Calculations with r2SCAN in the unnamed plane-wave code gave the volume per atom, density, band gap and formation energy shown below for 15 crystals of four elements.

<table>
<tr><th>crystal</th><th>volume per atom (Å³)</th><th>density (g/cm³)</th><th>band gap (eV)</th><th>formation energy (eV/atom)</th></tr>
<tr><td>TiNb2CN2 (Pm)</td><td>11.349</td><td>6.67</td><td>0.0</td><td>-1.024</td></tr>
<tr><td>ZrNb2CN2 (P3m1)</td><td>11.383</td><td>7.71</td><td>0.0</td><td>-1.196</td></tr>
<tr><td>HfMoSi2C4 (P3m1)</td><td>12.336</td><td>6.37</td><td>0.0</td><td>-0.018</td></tr>
<tr><td>Ba2LiRuO6 (Fm-3m)</td><td>13.063</td><td>6.08</td><td>0.0</td><td>-2.084</td></tr>
<tr><td>Ti4Ni3RuSi4 (Pm)</td><td>13.342</td><td>6.03</td><td>0.0</td><td>-0.849</td></tr>
<tr><td>NbSnPb2O6 (P4/mmm)</td><td>13.588</td><td>8.82</td><td>0.0</td><td>-1.839</td></tr>
<tr><td>AlB5As2P4 (P3m1)</td><td>13.673</td><td>3.59</td><td>0.0</td><td>-0.157</td></tr>
<tr><td>Cu2HgSiS4 (I-42m)</td><td>19.199</td><td>5.23</td><td>0.7</td><td>-0.514</td></tr>
<tr><td>Ag2AuPdSn2 (P4/nmm)</td><td>19.438</td><td>10.77</td><td>0.0</td><td>-0.145</td></tr>
<tr><td>Hf2AlPt2Sb (I-42d)</td><td>20.503</td><td>12.09</td><td>1.1</td><td>-1.115</td></tr>
<tr><td>Na4Zn3HgAs4 (I-42m)</td><td>21.068</td><td>5.18</td><td>0.4</td><td>-0.458</td></tr>
<tr><td>Ga6SbAs2P3 (Pm)</td><td>22.371</td><td>4.84</td><td>0.8</td><td>-0.418</td></tr>
<tr><td>GaInTeS2 (Cc)</td><td>29.131</td><td>4.29</td><td>2.1</td><td>-0.686</td></tr>
<tr><td>Li3TaSe3S (R3m)</td><td>30.014</td><td>3.26</td><td>3.0</td><td>-1.228</td></tr>
<tr><td>Al3In3Sb5As (Pmm2)</td><td>30.982</td><td>4.95</td><td>0.8</td><td>-0.273</td></tr>
</table>

The band gap and the volume per atom tend to rise together. Where the band gap is larger, the volume per atom is mostly larger. GaInTeS2 departs from the tendency relative to Al3In3Sb5As: a larger band gap (2.1 eV against 0.8 eV) with a smaller volume per atom (29.131 Å³ against 30.982 Å³).

Al3In3Sb5As has the largest volume per atom in the table, 30.982 Å³, and TiNb2CN2 the smallest, 11.349 Å³. The 3 crystals that contain sulfur have a mean volume per atom of 26.115 Å³. The others average 16.925 Å³. These calculations do not show whether all of these crystals can be made. Some exist only on paper.